### Calculated band gap, density and formation energy for crystals that contain selenium

The values in the table are computed ones: the band gap, density and formation energy of 10 crystals that contain selenium, from PBE runs in VASP.

| crystal | structure | band gap (eV) | density (g/cm³) | formation energy (eV/atom) |
|---|---|---|---|---|
| ZnCd2HgSe2S2 | P3m1 | 0.0 | 5.567 | -0.526 |
| KNaCo4Se4 | C2/m | 0.0 | 5.300 | -0.433 |
| Mg2CdSe3 | P-3m1 | 0.9 | 5.038 | -0.971 |
| ZnCd3Se4 | Pmm2 | 0.6 | 5.301 | -0.635 |
| LiCuAu2Se2 | P-6m2 | 0.0 | 9.912 | -0.116 |
| Pb4Se3S | Pmmm | 0.4 | 7.773 | -0.559 |
| Pd6Bi3SbSe4 | Cm | 0.0 | 9.033 | -0.364 |
| Ge7Se5S2 | Immm | 0.0 | 5.226 | -0.202 |
| Mg2Cd2TeSe3 | P3m1 | 0.9 | 4.402 | -0.844 |
| Zr2TiSe6 | P-3m1 | 0.0 | 5.980 | -0.942 |

LiCuAu2Se2 has the highest formation energy in the table, at -0.116 eV/atom, and Mg2CdSe3 has the lowest formation energy, at -0.971 eV/atom. If you compare two crystals from the table, the one with the higher formation energy usually has the smaller band gap. Compare Pb4Se3S with Zr2TiSe6. Although Pb4Se3S has a higher formation energy (-0.559 eV/atom versus -0.942 eV/atom), its band gap is larger (0.4 eV versus 0.0 eV). Averaged over the 4 crystals that contain cadmium, the formation energy is -0.744 eV/atom. For the remaining crystals the average is -0.436 eV/atom.